A table of formation energy, density and mean nearest-neighbour distance for crystals that contain potassium

For 12 crystals that contain potassium, the formation energy, density and mean nearest-neighbour distance given below were calculated with MACE-MPA-0 in MACE 0.3.16.

| crystal | structure | formation energy (eV/atom) | density (g/cm³) | mean nearest-neighbour distance (Å) |
|---|---|---|---|---|
| K3NbO8 | I-42m | -1.5505 | 2.872 | 1.85 |
| KTi2BiO6 | C2/m | -2.5605 | 4.337 | 2.00 |
| KTiO3 | P4mm | -2.4118 | 2.880 | 2.04 |
| KLaHfRuO6 | F-43m | -2.5890 | 6.963 | 2.17 |
| K2SrTa2O7 | I4/mmm | -2.9021 | 5.931 | 2.17 |
| K4PbO4 | P-1 | -1.4024 | 3.583 | 2.38 |
| KNaPt4Se3S3 | Cm | -0.6231 | 6.777 | 2.52 |
| KFeNiAs2 | I-4m2 | -0.3482 | 5.069 | 2.55 |
| Cs2K3LiTeO2 | P-4m2 | -1.1708 | 3.006 | 2.61 |
| KLaSi4 | Pmmm | -0.2104 | 3.564 | 2.67 |
| K2NaAlAs2 | Ibam | -0.5816 | 2.812 | 2.89 |
| KBiS2 | R-3m | -0.8108 | 4.637 | 2.96 |

Ordered by formation energy, the crystals fall roughly into the same order of mean nearest-neighbour distance. One departure from this trend concerns K3NbO8 and K2SrTa2O7. Although the formation energy of K3NbO8 is higher (-1.5505 eV/atom versus -2.9021 eV/atom), its mean nearest-neighbour distance is smaller (1.85 Å versus 2.17 Å).